### A table of density and volume per atom for crystals that contain silicon

For this exercise we took 13 crystals that contain silicon and calculated their density and volume per atom with PBE, using the unnamed code. The results are in the table. The mean atomic mass in the table was not a result of the calculations. It followed directly from the chemical formula. It is common for PBE to give slightly larger volumes than measurement does, and so slightly lower densities.

| crystal | structure | density (g/cm³) | volume per atom (Å³) | mean atomic mass (u) |
|---|---|---|---|---|
| W2Si | P4/nmm | 14.69 | 14.91 | 132 |
| Y2Si | Pnnm | 3.80 | 30.02 | 69 |
| Nb3Si2 | P-3m1 | 6.20 | 17.95 | 67 |
| HfTi4Si | P4/mmm | 5.68 | 19.41 | 66 |
| RuSi | CsCl type | 8.48 | 12.65 | 65 |
| WSi4B | I4/mmm | 5.84 | 14.55 | 51 |
| NiSi | zinc blende | 4.22 | 17.07 | 43 |
| NiSi2 | P4/nmm | 4.91 | 12.94 | 38 |
| MoSi7 | Fm-3m | 4.35 | 13.95 | 37 |
| SiCl | rock salt | 2.25 | 23.42 | 32 |
| Ca3Si2N | P4mm | 1.79 | 29.36 | 32 |
| SiP5 | P-4m2 | 2.49 | 20.37 | 30 |
| Si3P4 | I-43d | 2.62 | 18.87 | 30 |

As a rule, a larger volume per atom went along with a lower density in this table. The rule was a tendency, and it had exceptions. The trend breaks for Nb3Si2 and MoSi7. Although the volume per atom of Nb3Si2 is larger (17.95 Å³, compared with 13.95 Å³ for MoSi7), the density of Nb3Si2 is higher (6.20 g/cm³, compared with 4.35 g/cm³). We found that Nb3Si2 had both the larger volume per atom and the higher density. The heavier atoms of Nb3Si2 accounted for this: their mean mass was 67 u, compared with 37 u for MoSi7. Dividing mean atomic mass by volume per atom gives density, so the mass difference decided the result.